## Computed net spin moment per atom, work function and mean nearest-neighbour distance for films that contain tin

Listed here are net spin moment per atom, work function and mean nearest-neighbour distance for 7 films that contain tin. The values were obtained from calculations with PBE in VASP.

| crystal | crystal structure | film | net moment per atom (μB) | work function (eV) | mean nearest-neighbour distance (Å) |
|---|---|---|---|---|---|
| CoNiCuSn(010) | P2_1/m | 6.4 Å | 0.4 | 4.5 | 2.521 |
| Fe2SnSb3(010) | – | 13 Å, Sn at the surface | 0.3 | 4.0 | 2.548 |
| CrSn2(0001) | – | 7 Å, Cr at the surface | 1.1 | 4.1 | 2.858 |
| Mn2FeSn(100) | Ama2 | 6.4 Å | 2.2 | 4.3 | 2.562 |
| Fe3Sn2Sb4(010) | – | 10 Å, Sn at the surface | 0.5 | 4.1 | 2.552 |
| Mn3Sn(0001) | P6_3/mmc | 6.5 Å | 2.5 | 4.3 | 2.700 |
| AlFe2Sn(110) | – | 8 Å, Sn at the surface | 1.0 | 4.2 | 2.564 |

The largest net spin moment per atom in the table is found for Mn3Sn(0001) (2.5 μB), the smallest for Fe2SnSb3(010) (0.3 μB). Crystals with a larger net spin moment per atom mostly have a larger mean nearest-neighbour distance as well. An exception is seen for CoNiCuSn(010) and Fe2SnSb3(010): CoNiCuSn(010) has the larger net spin moment per atom of the two (0.4 μB against 0.3 μB), yet its mean nearest-neighbour distance is smaller (2.521 Å against 2.548 Å).